For each of 14 films with (001) faces, the table records the density of states near the Fermi level and surface energy as calculated with PBEsol in the unnamed code.

| crystal | crystal structure | film | DOS within 0.2 eV of the Fermi level (states/eV per atom) | surface energy (J/m²) |
|---|---|---|---|---|
| PdPtSiGe(001) | P2_1/m | 18.2 Å | 0.285 | 1.222 |
| Ag(001) | fcc | 6.2 Å | 0.341 | 1.131 |
| RhGe(001) | Pnma | 6.5 Å | 0.349 | 1.805 |
| AlAs(001) | rock salt | 5.2 Å | 0.449 | 0.438 |
| CoNiSiGe(001) | P2_1/m | 17.6 Å | 0.530 | 1.949 |
| Al4Ni3(001) | C2/m | 9.1 Å | 0.535 | 1.634 |
| TaSi2(001) | I4/mmm | 4.1 Å | 0.819 | 2.259 |
| PaC2(001) | I4/mmm | 12.2 Å | 0.904 | 1.754 |
| Nb2W(001) | I4/mmm | 19.4 Å | 1.054 | 2.803 |
| AlW2(001) | Fmmm | 6.5 Å | 1.191 | 3.931 |
| Fe(001) | bcc | 4.2 Å | 1.203 | 3.016 |
| Mn2Fe3(001) | C2/m | 4.4 Å | 1.284 | 3.146 |
| Zr2Cu(001) | I4/mmm | 16.6 Å | 1.292 | 2.309 |
| TiW(001) | P2_1/m | 15.4 Å | 1.336 | 2.528 |

No crystal in the table exceeds the density of states near the Fermi level of TiW(001), which is 1.336 states/eV per atom, and none falls below that of PdPtSiGe(001), which is 0.285 states/eV per atom. A higher density of states near the Fermi level generally goes with a higher surface energy in this table, with some exceptions. The tendency does not hold for TiW(001) and AlW2(001). With a density of states near the Fermi level of 1.336 states/eV per atom, TiW(001) exceeds AlW2(001) (1.191 states/eV per atom), while its surface energy of 2.528 J/m² is lower than the 3.931 J/m² of AlW2(001). The 3 crystals that contain germanium have a mean density of states near the Fermi level of 0.388 states/eV per atom, against 0.946 states/eV per atom for the others.